# Crystals of space group Cm that contain antimony: maximum zone-centre phonon frequency without LO shift, volume per atom, density and minimum optical phonon frequency

For 14 crystals of space group Cm that contain antimony, the table gives the maximum zone-centre phonon frequency without LO shift, volume per atom, density and minimum optical phonon frequency. The calculations used PBE as implemented in the unnamed code.

| crystal | max. phonon at Γ, no LO shift (cm⁻¹) | volume per atom (Å³) | density (g/cm³) | min. optical phonon at Γ (cm⁻¹) |
|---|---|---|---|---|
| Al2SbAs2P | 405.98 | 25.1 | 3.93 | 74.7 |
| Al4SbAs2P | 399.74 | 24.3 | 3.50 | 63.4 |
| Al5Sb2As2P | 398.02 | 25.4 | 3.66 | 61.0 |
| Al6SbAs3P2 | 396.57 | 23.5 | 3.35 | 73.6 |
| Ga4SbAs2P | 331.10 | 24.5 | 4.93 | 51.0 |
| GaIn2Sb2P | 315.92 | 30.7 | 5.18 | 45.1 |
| In4SbAs2P | 286.59 | 30.4 | 5.20 | 37.0 |
| TaNb3Sb2As2 | 260.83 | 19.5 | 9.07 | 93.2 |
| TaNb2Sb3 | 230.15 | 21.4 | 9.45 | 70.7 |
| In2Ni3Sb2 | 228.24 | 18.4 | 8.36 | 86.6 |
| GaIn2Sb2As | 225.55 | 31.9 | 5.36 | 43.6 |
| GaIn2Sb3 | 193.82 | 34.3 | 5.37 | 29.6 |
| GaIn2BiSb2 | 191.80 | 35.4 | 5.88 | 30.5 |
| GaIn3Sb4 | 185.05 | 34.8 | 5.37 | 29.4 |

Al2SbAs2P has the highest maximum zone-centre phonon frequency without LO shift, at 405.98 cm⁻¹, and GaIn3Sb4 the lowest, at 185.05 cm⁻¹. There is a tendency for the maximum zone-centre phonon frequency without LO shift to decrease as the density increases. The tendency does not hold for TaNb2Sb3 and GaIn3Sb4. Although the density of TaNb2Sb3 is higher (9.45 g/cm³ against 5.37 g/cm³), its maximum zone-centre phonon frequency without LO shift is higher (230.15 cm⁻¹ against 185.05 cm⁻¹). Down the group, the maximum zone-centre phonon frequency without LO shift falls at each step: Al4SbAs2P 399.74 cm⁻¹, Ga4SbAs2P 331.10 cm⁻¹, In4SbAs2P 286.59 cm⁻¹. The mean maximum zone-centre phonon frequency without LO shift is 400.08 cm⁻¹ over the 4 crystals that contain aluminium and 244.91 cm⁻¹ over the remaining ones.

Measured volumes are usually slightly smaller than those from PBE, so the calculated densities are slightly too low.